**The density of states near the Fermi level, volume per atom and formation energy of crystals of space group P-6m2**

Using VASP 6.6.1 and the PBE+D3(BJ) method, we computed the density of states near the Fermi level, volume per atom and formation energy for 12 crystals of space group P-6m2, and the table gathers them in one place.

```
crystal,DOS within 0.2 eV of the Fermi level (states/eV per atom),volume per atom (Å³),formation energy (eV/atom)
VMoS4,0.317,16.8,-1.00
ZrReSe4,0.612,22.0,-0.63
WSnSe2S2,0.295,20.7,-0.35
IrWO4,0.969,11.9,-0.77
LuIn2Bi2As,0.064,36.1,-0.14
PtWS4,0.520,18.1,-0.35
HfTeSe,0.351,26.4,-0.90
PtTeS,0.562,20.6,0.00
TaBiAs2Cl2,0.511,21.4,-0.13
VBiS4,0.677,20.0,-0.32
FeSbS4,0.524,18.9,-0.12
VInP2Cl2,0.746,21.6,-0.43
```

Among these crystals, no consistent link between the formation energy and the volume per atom stands out. The highest formation energy belongs to PtTeS (0.00 eV/atom), while VMoS4 has the lowest (-1.00 eV/atom). The 3 crystals that contain bismuth have a mean formation energy of -0.20 eV/atom, while the rest average -0.51 eV/atom.